### Computed distance to the site's neighbours, maximum gap near the Fermi level and substitution energy for a set of silicon-doped crystals that contain oxygen

Every value in the table below is a calculated one: VASP was used with PBEsol to obtain the distance to the site's neighbours, maximum gap near the Fermi level and substitution energy of 8 silicon-doped crystals that contain oxygen.

| crystal | crystal structure | defect | mean distance to neighbours (Å) | max. gap near the Fermi level (eV) | substitution energy (eV) |
|---|---|---|---|---|---|
| Mg2TiGeO6 | R3 | Si-doped, cell of 40 atoms | 1.83 | 3.369 | 1.048 |
| LiIO3 | P6_3 | Si-doped, cell of 30 atoms | 1.58 | 2.994 | −3.552 |
| Mg2GeO4 | spinel | Si-doped, cell of 56 atoms | 1.68 | 3.378 | −2.961 |
| MgAl2O4 | R3m | Si-doped, cell of 28 atoms | 1.93 | 1.919 | 3.821 |
| Ga2O3 | R-3c | Si-doped, cell of 40 atoms | 1.84 | 2.525 | −0.259 |
| KPTeH2O3 | Cm | Si-doped, cell of 32 atoms | 1.65 | 2.852 | −0.832 |
| CaCdC2O6 | R-3 | Si-doped, cell of 40 atoms | 1.57 | 3.223 | −1.962 |
| Mg3ZnGe2O8 | R-3m | Si-doped, cell of 28 atoms | 1.68 | 2.579 | −2.945 |

Of all the crystals in the table, Si-doped MgAl2O4 has the largest distance to the site's neighbours, at 1.93 Å, and Si-doped CaCdC2O6 the smallest distance to the site's neighbours, at 1.57 Å. Crystals with a higher substitution energy tend to have a larger distance to the site's neighbours as well, although the trend is not strict. Not every pair follows this pattern. Compare Si-doped CaCdC2O6 and Si-doped Mg2GeO4: Si-doped CaCdC2O6 has the higher substitution energy, −1.962 eV to −2.961 eV, and still its distance to the site's neighbours, 1.57 Å, is smaller than the 1.68 Å of Si-doped Mg2GeO4. The 4 crystals that contain magnesium have a mean distance to the site's neighbours of 1.78 Å, while the rest average 1.66 Å.

Two conventions apply to the defects: they are neutral, and their energies are for atoms exchanged with the pure elements.